## Formation energy and volume per atom for a set of crystals of space group Pm that contain phosphorus

For 10 crystals of space group Pm that contain phosphorus, the formation energy and volume per atom given here were calculated with r2SCAN, using the unnamed code. No calculation enters the mean atomic mass, which is determined by the formula of each crystal.

```
crystal     formation energy (eV/atom)  volume per atom (Å³)  mean atomic mass (u)
In4SbAsP2                        -0.30                 28.73                  89.7
Ga4In4As7P                       -0.40                 25.14                  80.8
Ga2SbP                           -0.32                 24.20                  73.0
TaNb3P2N2                        -1.05                 13.53                  68.7
TaNb3PN3                         -1.05                 12.11                  66.6
GaIn2BP4                         -0.16                 20.54                  54.3
Al3GaAs3P                        -0.60                 22.24                  50.8
AlGa2InPN3                       -0.44                 14.21                  44.3
Al3Ga2InP6                       -0.60                 21.25                  43.4
Al7GaP8                          -0.71                 20.53                  31.6
```

The volume per atom and the formation energy tend to increase together: where the volume per atom is larger, the formation energy is mostly higher too. An exception is Ga4In4As7P compared with GaIn2BP4: its volume per atom is larger, 25.14 Å³ against 20.54 Å³, yet its formation energy, -0.40 eV/atom, is lower than the -0.16 eV/atom of GaIn2BP4.